## Computed maximum zone-centre phonon frequency without LO shift, minimum optical phonon frequency, Debye temperature and Poisson's ratio of selected crystals that contain nickel

The table lists the maximum zone-centre phonon frequency without LO shift, minimum optical phonon frequency, Debye temperature and Poisson's ratio of 14 crystals that contain nickel, calculated with MEAM in LAMMPS.

\begin{tabular}{lrrrrr}
\hline
crystal & structure & max. phonon at Γ, no LO shift (cm⁻¹) & min. optical phonon at Γ (cm⁻¹) & elastic Debye temperature (K) & Poisson's ratio \\
\hline
CoNi4 & C2/m & 312.2 & 177 & 483.56 & 0.298 \\
MnCo2Ni5 & Cmmm & 308.0 & 148 & 460.25 & 0.309 \\
CoNi3 & R-3m & 307.6 & 111 & 483.85 & 0.302 \\
Fe2CoNi & Imm2 & 304.8 & 139 & 433.63 & 0.342 \\
MnFe2CoNi8 & Pmm2 & 304.6 & 102 & 469.93 & 0.299 \\
FeCo7Ni8 & Fmmm & 304.1 & 137 & 485.56 & 0.303 \\
FeCo4Ni3 & P3m1 & 302.1 & 57 & 472.27 & 0.315 \\
MnFe3Ni8 & C2/m & 296.9 & 116 & 457.63 & 0.304 \\
MnFe4Ni11 & Cm & 296.9 & 75 & 455.71 & 0.304 \\
Fe3Co2Ni & P-3m1 & 295.3 & 150 & 415.71 & 0.355 \\
MnFe2Ni5 & Cmmm & 288.4 & 100 & 428.68 & 0.326 \\
Fe4CoNi3 & P4mm & 288.3 & 65 & 395.82 & 0.353 \\
Ni3Pd & C2/m & 282.5 & 132 & 402.02 & 0.325 \\
Fe3CoNi2 & P4/mmm & 270.1 & 86 & 418.35 & 0.344 \\
\hline
\end{tabular}

- The Poisson's ratio of Fe3Co2Ni, 0.355, is the maximum of the set. The minimum, 0.298, belongs to CoNi4.
- A higher Debye temperature is mostly accompanied by a lower Poisson's ratio.
- FeCo4Ni3 deviates from this trend: its Debye temperature (472.27 K) exceeds that of MnFe3Ni8 (457.63 K), yet its Poisson's ratio (0.315) is higher than that of MnFe3Ni8 (0.304).
- The tendency is also broken by Fe2CoNi relative to Ni3Pd: Debye temperature of 433.63 K against 402.02 K, but Poisson's ratio of 0.342 against 0.325, so the Poisson's ratio of Fe2CoNi is higher despite its higher Debye temperature.